A table of distance to the site's neighbours and substitution energy for point defects in crystals that contain platinum

This table covers 9 point defects in crystals that contain platinum. For each, it gives the distance to the site's neighbours and substitution energy, calculated with PBEsol in the unnamed plane-wave code.

| crystal | crystal structure | defect | mean distance to neighbours (Å) | substitution energy (eV) |
|---|---|---|---|---|
| SrPt3P | P4/nmm | La-doped, cell of 30 atoms | 3.236 | −1.12 |
| Ag3Pt | Cu3Au type | Cd-doped, cell of 32 atoms | 2.847 | −0.78 |
| MnPt | P4/mmm | V-doped, cell of 32 atoms | 2.688 | −0.28 |
| Pt2SiGe | Pmc2_1 | Cu-doped, cell of 32 atoms | 2.665 | 1.27 |
| NiPt3Si3Ge | Pm | Ga-doped, cell of 32 atoms | 2.630 | −0.19 |
| Fe4CoNi2Pt | P4/mmm | Zn-doped, cell of 32 atoms | 2.606 | −0.10 |
| CoNiPt2Si4 | Pm | Al-doped, cell of 32 atoms | 2.583 | 1.97 |
| PdPtSi2 | P2_1/m | Fe-doped, −3% biaxial strain in the (010) plane, cell of 32 atoms | 2.542 | −0.08 |
| Pt2Si3Sn2C3 | P3m1 | B-doped, cell of 40 atoms | 1.949 | 0.38 |

The distance to the site's neighbours is largest for La-doped SrPt3P, at 3.236 Å, and smallest for B-doped Pt2Si3Sn2C3, at 1.949 Å. Distance to the site's neighbours and substitution energy mostly run in opposite directions. A larger distance to the site's neighbours usually comes with a lower substitution energy. Cu-doped Pt2SiGe and Zn-doped Fe4CoNi2Pt go against this trend. The distance to the site's neighbours of Cu-doped Pt2SiGe is larger (2.665 Å against 2.606 Å). Yet its substitution energy is higher: 1.27 eV against −0.10 eV. Al-doped CoNiPt2Si4 and B-doped Pt2Si3Sn2C3 form another counterexample. The distance to the site's neighbours of Al-doped CoNiPt2Si4 is larger (2.583 Å against 1.949 Å), while its substitution energy is higher (1.97 eV against 0.38 eV). The 5 crystals that contain silicon have a mean distance to the site's neighbours of 2.474 Å. The others have a mean of 2.844 Å. Zn-doped Fe4CoNi2Pt and Al-doped CoNiPt2Si4 nearly match in distance to the site's neighbours: 2.606 Å against 2.583 Å. In substitution energy they do not: −0.10 eV against 1.97 eV. Defect energies are for neutral defects, with atoms exchanged with the pure elements.